# Crystals that contain ruthenium and their density and Drude plasma energy

For 7 crystals that contain ruthenium, the density and Drude plasma energy were calculated with PBEsol using VASP and are given below.

```
crystal    structure  density (g/cm³)  Drude plasma energy (eV)
RuOs           P-6m2             17.7                      8.42
Ru3Mo          P-6m2             12.0                      7.05
CuRuMo2         P4mm             10.6                      4.07
TaNbRuN3        Amm2             10.9                      3.31
Ru3Si          Fm-3m             10.4                      4.58
Ru3Mo     Cu3Au type             12.0                      7.93
RuS2          rutile              5.4                      2.82
```

The highest density in the table is found for RuOs (17.7 g/cm³), the lowest for RuS2 (5.4 g/cm³). As a rule, crystals whose density is higher also have a higher Drude plasma energy. The tendency is not followed by TaNbRuN3 and Ru3Si. Although the density of TaNbRuN3 is higher (10.9 g/cm³ against 10.4 g/cm³), its Drude plasma energy is lower than that of Ru3Si (3.31 eV against 4.58 eV).